The table below lists the substitution energy and gap between filled and empty levels of 7 tin-doped crystals, all calculated with PBE in CP2K.

\begin{tabular}{lrrrr}
\hline
crystal & crystal structure & defect & substitution energy (eV) & gap between filled and empty levels (eV) \\
\hline
Ge3N4 & I-43d & Sn-doped, cell of 28 atoms & 1.2 & 1.29 \\
SiO2 & P4\_2/mnm & Sn-doped, cell of 48 atoms & 5.3 & 4.23 \\
AlAgSe2 & I-42d & Sn-doped, cell of 32 atoms & 2.0 & 0.00 \\
Si3N4 & P6\_3/m & Sn-doped, cell of 28 atoms & 4.6 & 3.76 \\
Zn2CdO3 & P3m1 & Sn-doped, cell of 24 atoms & 0.0 & 0.36 \\
AlIn2As2P & P3m1 & Sn-doped, cell of 24 atoms & 1.0 & 0.00 \\
TaSbO5 & Pm & Sn-doped, cell of 28 atoms & -0.2 & 0.00 \\
\hline
\end{tabular}

There is a general tendency for the substitution energy to be higher where the gap between filled and empty levels is larger. Sn-doped Zn2CdO3 and Sn-doped AlAgSe2 run against this tendency. Although the gap between filled and empty levels of Sn-doped Zn2CdO3 is larger, 0.36 eV as against 0.00 eV, its substitution energy (0.0 eV) is lower than that of Sn-doped AlAgSe2 (2.0 eV).

Defect energies are given for neutral defects, with the pure elements as the source and sink of atoms.